## Point defects in crystals that contain vanadium: change in volume per atom and distance to the site's neighbours

The values in this table are change in volume per atom and distance to the site's neighbours for 16 point defects in crystals that contain vanadium, calculated in the unnamed code at the r2SCAN+rVV10 level.

| crystal | crystal structure | defect | change in volume (%) | mean distance to neighbours (Å) |
|---|---|---|---|---|
| V2O5 | Pmmn | As-doped, cell of 28 atoms | 4.2 | 1.722 |
| YVO4 | I4_1/a | Hf-doped, cell of 24 atoms | 2.7 | 1.963 |
| VO2 | P4_2/mnm | Sn-doped, cell of 24 atoms | 3.2 | 2.041 |
| Ti3VAl2C2 | P3m1 | Mn-doped, cell of 32 atoms | -0.8 | 2.094 |
| MgVO2 | C2/m | Y-doped, cell of 32 atoms | 3.2 | 2.255 |
| Ta2VO6 | P4_2/mnm | Bi-doped, cell of 36 atoms | 3.9 | 2.277 |
| V2AuPdS4 | P-3m1 | Mn-doped, cell of 32 atoms | -0.8 | 2.289 |
| VPt3S8 | P-3m1 | Fe-doped, cell of 36 atoms | -1.7 | 2.297 |
| BiVO4 | I4_1/a | In-doped, cell of 24 atoms | -3.6 | 2.326 |
| VWS4 | P-6m2 | 6.25% Br | 0.5 | 2.566 |
| V2Mo2Te7Se | P3m1 | 25% Fe | -0.6 | 2.614 |
| VReMo2Te8 | Pmm2 | 6.25% Br | 0.3 | 2.624 |
| V3Ir | Pm-3n | 12.5% Pt | 0.2 | 2.671 |
| V2H | C2/m | Bi-doped, cell of 36 atoms | 4.6 | 2.729 |
| VRu | CsCl type | Mo-doped, cell of 32 atoms | 1.0 | 2.742 |
| VPt3 | I4/mmm | Au-doped, cell of 32 atoms | 0.5 | 2.771 |

In this table there is no clear relation between the distance to the site's neighbours and the change in volume per atom. Bi-doped V2H and Mo-doped VRu almost match in distance to the site's neighbours (2.729 Å, 2.742 Å), and still the change in volume per atom separates them clearly (4.6 %, 1.0 %).